Table of electron affinity, minimum direct gap and ionisation energy for films that contain antimony

Here we compare 12 films that contain antimony. For each one the table gives the electron affinity, minimum direct gap and ionisation energy. The values come from PBE calculations in CP2K 2026.2. Before these calculations we relax all structures with PBEsol.

```
crystal            crystal structure    film  electron affinity (eV)  minimum direct gap (eV)  ionisation energy (eV)
Ga5SbAs2P2(100)                 Imm2   8.0 Å                     4.0                     0.75                   4.647
Ca4SbAsO(100)                   I4mm   9.1 Å                     2.4                     0.38                   2.781
Al4GaSb2P3(11-20)                R3m   8.1 Å                     4.3                     1.18                   5.184
Ga2SbAs(11-20)                   R3m  10.4 Å                     4.0                     0.66                   4.642
In5SbAs2P2(100)                I-4m2   8.6 Å                     3.9                     0.72                   4.669
Al3Ga2Sb5(100)                    C2  19.4 Å                     4.0                     0.62                   4.569
Ga4SbAsP2(11-20)                 R3m  10.0 Å                     4.2                     0.86                   4.866
Na3Sb(0001)                 P6_3/mmc   9.5 Å                     2.2                     0.64                   2.874
Al2Ga3Sb4As(100)                Imm2   4.3 Å                     4.1                     0.83                   4.947
K3Sb(110)                      Fm-3m   5.9 Å                     2.0                     0.20                   2.225
Ge2BiSbTe5(010)                   Cm  12.1 Å                     4.1                     0.52                   4.623
In2SbP(11-20)                    R3m   8.8 Å                     3.9                     0.95                   4.833
```

Al4GaSb2P3(11-20) has the highest ionisation energy in the table, at 5.184 eV. K3Sb(110) has the lowest, at 2.225 eV. As a rule, a higher ionisation energy comes with a larger minimum direct gap. The rule is a tendency, not a law. An exception is Al2Ga3Sb4As(100) against In2SbP(11-20). Its ionisation energy is higher (4.947 eV against 4.833 eV), yet its minimum direct gap is smaller (0.83 eV against 0.95 eV). Group the crystals. Those that contain gallium (6 of them) average 4.809 eV in ionisation energy. The remaining ones average 3.667 eV.